# Table of minimum direct gap and effective electron mass for crystals that contain oxygen

For 9 crystals that contain oxygen, we calculated the minimum direct gap and effective electron mass with r2SCAN in Quantum ESPRESSO, and the results are listed in the table. Before these calculations, the structures had been relaxed with PBEsol, which is not the method used for the values here. The mean atomic mass in the table is not a calculated result. It follows directly from the chemical formula.

| crystal | structure | mean atomic mass (u) | minimum direct gap (eV) | electron mass (mₑ) |
|---|---|---|---|---|
| NaHO | P2_1/m | 13.33 | 3.693 | 0.49 |
| SiO2 | I-42d | 20.03 | 6.367 | 0.54 |
| BaSrZr2O6 | Amm2 | 50.34 | 4.166 | 0.54 |
| BaO2 | I4/mmm | 56.44 | 2.672 | 0.55 |
| SrO2 | I4/mmm | 39.87 | 3.498 | 0.59 |
| ZrO2 | P4_2/nmc | 41.07 | 4.774 | 0.83 |
| LaYO3 | P3m1 | 55.16 | 4.954 | 0.87 |
| Ca2NiPtO6 | P-3m1 | 42.99 | 1.346 | 1.12 |
| NbAlO4 | P2/c | 30.65 | 3.898 | 1.41 |

The largest minimum direct gap in the table belongs to SiO2, at 6.367 eV, and the smallest to Ca2NiPtO6, at 1.346 eV. Sorting the table by minimum direct gap does not put the mean atomic mass in any recognisable order.